## Crystals that contain germanium: effective electron mass, formation energy and volume per atom

Below are calculated effective electron mass, formation energy and volume per atom for 9 crystals that contain germanium. Method: PBE, program: GPAW 26.7.0. Mean atomic mass is listed for reference. It follows from the formula.

```
crystal,electron mass (mₑ),formation energy (eV/atom),volume per atom (Å³),mean atomic mass (u)
Ti3Pt3SiGe2 (C222_1),0.56,-0.878,17.63,100
CdGeP2 (I-42d),0.06,-0.129,23.10,62
HfGeO3 (cubic perovskite),0.29,-2.088,13.92,60
Ge3Sn3N8 (P-6),0.15,0.210,14.70,49
ZnCdGe2O6 (R3),0.19,-1.466,11.11,42
ZrGeO4 (Pmn2_1),0.38,-2.448,11.37,38
Zr2Si3GeN8 (C2/m),0.37,-0.629,10.64,32
SiGeN2O (Cc),0.43,-1.011,13.28,29
ZrSi4GeN8 (I-4),0.46,-0.757,11.04,28
```

Of all the crystals here, Zr2Si3GeN8 has the smallest volume per atom, 10.64 Å³, and CdGeP2 the largest, 23.10 Å³. As a rule, though with exceptions, the volume per atom is larger where the mean atomic mass is higher. ZnCdGe2O6 and SiGeN2O go against this. ZnCdGe2O6 has the higher mean atomic mass of the two (42 u against 29 u), yet its volume per atom is smaller: 11.11 Å³ against 13.28 Å³. Averaged over the 3 crystals that contain zirconium, the volume per atom is 11.02 Å³. For the rest it is 15.62 Å³.